Comparing density, maximum zone-centre phonon frequency without LO shift and minimum optical phonon frequency in crystals that contain strontium

The table below collects the density, maximum zone-centre phonon frequency without LO shift and minimum optical phonon frequency for 20 crystals that contain strontium, computed with LDA in the unnamed plane-wave code.

\begin{tabular}{lrrr}
\hline
crystal & density (g/cm³) & max. phonon at Γ, no LO shift (cm⁻¹) & min. optical phonon at Γ (cm⁻¹) \\
\hline
SrBiClO2 (Cmcm) & 6.49 & 572.8 & 83.9 \\
BaSrRu2O6 (Imm2) & 7.30 & 673.2 & -56.6 \\
SrTiSnPbO6 (Pmm2) & 7.40 & 799.3 & -70.1 \\
Sr2TiNbO6 (P4/mmm) & 5.67 & 778.8 & -93.5 \\
SrCaTi4Sn2O12 (I4/mmm) & 5.44 & 854.0 & -159.9 \\
SrSn2PbO6 (P4/mmm) & 7.99 & 764.8 & -93.5 \\
SrCaSn2O6 (I-42m) & 6.14 & 772.4 & -145.8 \\
BaSrNb2O6 (Fm-3m) & 6.50 & 765.1 & 68.9 \\
SrCaTiSnO6 (Pmm2) & 5.30 & 834.6 & -91.9 \\
SrMg2 (P6\_3/mmc) & 2.60 & 250.3 & 64.0 \\
SrCaZr2O6 (P4/mmm) & 4.97 & 828.5 & -170.4 \\
SrCaSn2O6 (P4/mmm) & 5.99 & 816.8 & -136.7 \\
SrNbSbS6 (P312) & 3.79 & 367.6 & -64.9 \\
BaSrTiSnO6 (Pmm2) & 6.42 & 786.8 & 71.4 \\
BaSrHf2O6 (R3m) & 8.19 & 861.1 & -146.1 \\
SrCaPb2O6 (I-42m) & 7.64 & 665.4 & -180.5 \\
SrCaHf2O6 (I-42m) & 7.57 & 844.2 & -138.4 \\
Sr2HfPbO6 (I4/m) & 8.01 & 763.2 & -107.6 \\
SrRu2O6 (P-31m) & 5.51 & 671.6 & 103.8 \\
SrCaTi4Pb2O12 (I4/mmm) & 6.70 & 854.0 & -130.5 \\
\hline
\end{tabular}

Nothing in the table has a density above that of BaSrHf2O6, 8.19 g/cm³, or below that of SrMg2, 2.60 g/cm³. Here the density doesn't say much about the minimum optical phonon frequency, and the two don't line up in any clear way. Averaging the density over the 3 crystals that contain hafnium gives 7.92 g/cm³. Over the others it gives 5.99 g/cm³. Look at SrCaTi4Sn2O12 and SrRu2O6. Their density is nearly the same (5.44 g/cm³, 5.51 g/cm³), but the minimum optical phonon frequency is not: -159.9 cm⁻¹ for SrCaTi4Sn2O12, 103.8 cm⁻¹ for SrRu2O6. A negative value in this phonon table is shorthand for an imaginary frequency. Once you have one of those, you know the structure wouldn't stay in this form.